Calculated distance to the site's neighbours, maximum gap near the Fermi level and maximum atomic spin moment of germanium-doped crystals

The table below collects the distance to the site's neighbours, maximum gap near the Fermi level and maximum atomic spin moment of 9 germanium-doped crystals, all of them calculated with r2SCAN in the unnamed code.

| crystal | crystal structure | defect | mean distance to neighbours (Å) | max. gap near the Fermi level (eV) | max. spin moment of an atom (μB) |
|---|---|---|---|---|---|
| Ga2TeSe2 | I4_1md | Ge-doped, cell of 40 atoms | 2.61 | 0.760 | 0.2 |
| TaBiO4 | P-1 | Ge-doped, cell of 24 atoms | 2.42 | 1.257 | 0.2 |
| Ba3ZnN2O | P4/mmm | Ge-doped, cell of 28 atoms | 2.20 | 0.633 | 0.2 |
| NiO | R-3m | Ge-doped, cell of 64 atoms | 2.20 | 0.518 | 1.6 |
| YAlO3 | Pnma | Ge-doped, cell of 40 atoms | 2.04 | 3.987 | 0.3 |
| CaSb2O6 | P-31m | Ge-doped, cell of 72 atoms | 1.91 | 3.471 | 0.1 |
| Bi2O3 | P31c | Ge-doped, cell of 40 atoms | 1.80 | 1.164 | 0.1 |
| Sr3As2O8 | R-3m | Ge-doped, cell of 26 atoms | 1.75 | 4.758 | 0.2 |
| LuAsO4 | I4_1/amd | Ge-doped, cell of 48 atoms | 1.75 | 4.549 | 0.2 |

The maximum gap near the Fermi level broadly moves against the distance to the site's neighbours, so that crystals whose distance to the site's neighbours is larger tend to have a maximum gap near the Fermi level that is smaller. The tendency does not hold everywhere. Compared with Ge-doped NiO, Ge-doped Ga2TeSe2 has the larger distance to the site's neighbours (2.61 Å against 2.20 Å) but a maximum gap near the Fermi level that is larger, 0.760 eV against 0.518 eV.